Here I collect 10 crystals of space group R-3m and give their net spin moment per atom and density of states near the Fermi level, each calculated with PBEsol using the unnamed code.

| crystal | net moment per atom (μB) | DOS within 0.2 eV of the Fermi level (states/eV per atom) |
|---|---|---|
| LiDy4Cd2Fe | 2.56 | 4.0 |
| LiDy4MnCd2 | 2.75 | 4.0 |
| Ni3Pd4 | 0.50 | 1.6 |
| Co2Ni2Ru | 0.79 | 1.4 |
| CoNiCu4 | 0.25 | 1.2 |
| Fe4C3O | 0.37 | 0.9 |
| Al2Co3Cu3 | 0.37 | 0.8 |
| CaCoF6 | 0.12 | 0.7 |
| NbCrN2 | 0.46 | 0.5 |
| AlFeAu2O4 | 0.12 | 0.5 |

A larger net spin moment per atom usually goes with a higher density of states near the Fermi level here. Compare NbCrN2 with CoNiCu4. Although NbCrN2 has the larger net spin moment per atom, 0.46 μB against 0.25 μB, its density of states near the Fermi level of 0.5 states/eV per atom is lower than that of CoNiCu4, 1.2 states/eV per atom.